Data set of films with (11-20) faces with density of states near the Fermi level, surface energy and band gap

This table lists 18 films with (11-20) faces with their density of states near the Fermi level, surface energy and band gap. All values were calculated with LDA in Quantum ESPRESSO.

<table>
<tr><th>crystal</th><th>crystal structure</th><th>film</th><th>DOS within 0.2 eV of the Fermi level (states/eV per atom)</th><th>surface energy (J/m²)</th><th>band gap (eV)</th></tr>
<tr><td>Ge3C(11-20)</td><td>R3m</td><td>7.1 Å</td><td>0.256</td><td>0.831</td><td>0.00</td></tr>
<tr><td>Si2Ge5C(11-20)</td><td>P3m1</td><td>5.6 Å</td><td>0.305</td><td>0.921</td><td>0.00</td></tr>
<tr><td>TaNbC2(11-20)</td><td>P-6m2</td><td>3.7 Å</td><td>0.308</td><td>2.525</td><td>0.00</td></tr>
<tr><td>TaWN2(11-20)</td><td>P3m1</td><td>6.0 Å</td><td>0.366</td><td>1.676</td><td>0.00</td></tr>
<tr><td>NbW2CN2(11-20)</td><td>P-6m2</td><td>8.7 Å</td><td>0.368</td><td>3.414</td><td>0.00</td></tr>
<tr><td>Al5Ni2Cu2Pt(11-20)</td><td>P3m1</td><td>7.9 Å</td><td>0.394</td><td>1.736</td><td>0.00</td></tr>
<tr><td>AuSn(11-20)</td><td>NiAs type</td><td>8.6 Å</td><td>0.425</td><td>0.875</td><td>0.00</td></tr>
<tr><td>TiMoN2(11-20)</td><td>P-3m1</td><td>9.9 Å</td><td>0.473</td><td>2.977</td><td>0.00</td></tr>
<tr><td>TaN(11-20)</td><td>WC type</td><td>7.3 Å</td><td>0.533</td><td>3.659</td><td>0.00</td></tr>
<tr><td>Al3NiPd(11-20)</td><td>P3m1</td><td>4.1 Å</td><td>0.536</td><td>1.755</td><td>0.00</td></tr>
<tr><td>NbN(11-20)</td><td>WC type</td><td>8.7 Å</td><td>0.561</td><td>3.418</td><td>0.00</td></tr>
<tr><td>MoP(11-20)</td><td>WC type</td><td>6.4 Å</td><td>0.748</td><td>2.808</td><td>0.00</td></tr>
<tr><td>V2CO(11-20)</td><td>R-3m</td><td>4.4 Å</td><td>0.807</td><td>2.941</td><td>0.00</td></tr>
<tr><td>CoPdO2(11-20)</td><td>R-3m</td><td>4.2 Å</td><td>0.843</td><td>2.062</td><td>0.00</td></tr>
<tr><td>VMoN2(11-20)</td><td>P6_3/mmc</td><td>5.6 Å</td><td>0.878</td><td>3.126</td><td>0.00</td></tr>
<tr><td>ScCoTeSe(11-20)</td><td>P3m1</td><td>3.7 Å</td><td>1.100</td><td>0.682</td><td>0.00</td></tr>
<tr><td>IrMo(11-20)</td><td>WC type</td><td>6.8 Å</td><td>1.131</td><td>3.612</td><td>0.00</td></tr>
<tr><td>LaY(11-20)</td><td>WC type</td><td>5.3 Å</td><td>1.935</td><td>1.055</td><td>0.00</td></tr>
</table>

No clear connection between density of states near the Fermi level and surface energy can be seen in these data. At the top end of the surface energy range stands TaN(11-20) with 3.659 J/m². The bottom end is ScCoTeSe(11-20) with 0.682 J/m².